# Change in volume per atom and density of states near the Fermi level of germanium-doped crystals: calculated values

This table holds calculated change in volume per atom and density of states near the Fermi level for 10 germanium-doped crystals. The calculations used PBEsol and were run in VASP 6.6.1.

| crystal | crystal structure | defect | change in volume (%) | DOS within 0.4 eV of the Fermi level (states/eV per atom) |
|---|---|---|---|---|
| SrAl2Si2 | P-3m1 | Ge-doped, cell of 30 atoms | -0.08 | 0.179 |
| Sc6FeSb2 | P-62m | Ge-doped, cell of 27 atoms | -1.35 | 0.970 |
| Al4CuPt | R-3m | Ge-doped, cell of 24 atoms | 0.03 | 0.335 |
| V3Si | Pm-3n | Ge-doped, cell of 32 atoms | 0.46 | 1.246 |
| Nb3Al | Pm-3n | Ge-doped, cell of 32 atoms | -0.25 | 1.233 |
| LaRu2Si2 | I4/mmm | Ge-doped, cell of 25 atoms | 0.55 | 0.485 |
| MnNiSb | half-Heusler | Ge-doped, cell of 24 atoms | -2.04 | 0.304 |
| GaB5As3P3 | P3m1 | Ge-doped, cell of 36 atoms | 3.35 | 0.159 |
| Al3CoNiCu | Amm2 | Ge-doped, cell of 24 atoms | 2.75 | 0.385 |
| MgCuSi | P-62m | Ge-doped, cell of 27 atoms | 0.72 | 0.384 |

There is no clear trend linking the density of states near the Fermi level to the change in volume per atom in these results. Of the crystals in the table, Ge-doped GaB5As3P3 has the largest change in volume per atom, at 3.35 %, and Ge-doped MnNiSb has the smallest change in volume per atom, at -2.04 %.